Computed maximum zone-centre phonon frequency without LO shift, density, volume per atom and minimum optical phonon frequency for a set of crystals that contain arsenic

The following table gives calculated values for the maximum zone-centre phonon frequency without LO shift, density, volume per atom and minimum optical phonon frequency of 10 crystals that contain arsenic. The calculations were carried out in SIESTA with LDA.

<table>
<tr><th>crystal</th><th>max. phonon at Γ, no LO shift (cm⁻¹)</th><th>density (g/cm³)</th><th>volume per atom (Å³)</th><th>min. optical phonon at Γ (cm⁻¹)</th></tr>
<tr><td>GaSbAs2 (R3m)</td><td>276</td><td>5.2</td><td>27.341</td><td>20.30</td></tr>
<tr><td>SrIn2As2 (P6_3/mmc)</td><td>218</td><td>5.7</td><td>27.277</td><td>30.10</td></tr>
<tr><td>Zn2AsI (R3m)</td><td>276</td><td>5.4</td><td>25.790</td><td>34.20</td></tr>
<tr><td>CaInAs (P6_3/mmc)</td><td>229</td><td>5.3</td><td>23.827</td><td>32.49</td></tr>
<tr><td>AgSn2As2 (R-3m)</td><td>167</td><td>7.3</td><td>22.618</td><td>60.76</td></tr>
<tr><td>GaIn2As2N (Imm2)</td><td>504</td><td>6.1</td><td>21.148</td><td>45.84</td></tr>
<tr><td>Mg3As2 (P-3m1)</td><td>297</td><td>3.6</td><td>20.721</td><td>111.53</td></tr>
<tr><td>Li3As (P6/mmm)</td><td>513</td><td>1.9</td><td>20.688</td><td>78.26</td></tr>
<tr><td>Mg2ZnAsP (P3m1)</td><td>355</td><td>3.9</td><td>18.575</td><td>127.98</td></tr>
<tr><td>ScNiAs (half-Heusler)</td><td>276</td><td>6.4</td><td>15.519</td><td>221.23</td></tr>
</table>

Of the crystals in the table, GaSbAs2 has the largest volume per atom, 27.341 Å³, and ScNiAs has the smallest, 15.519 Å³. The table suggests an inverse connection between volume per atom and minimum optical phonon frequency. Crystals with a larger volume per atom usually show a lower minimum optical phonon frequency. Not every crystal fits this picture. For Zn2AsI the volume per atom is 25.790 Å³, which is larger than the 23.827 Å³ of CaInAs, but for CaInAs the minimum optical phonon frequency is 32.49 cm⁻¹, and that of Zn2AsI, 34.20 cm⁻¹, is higher.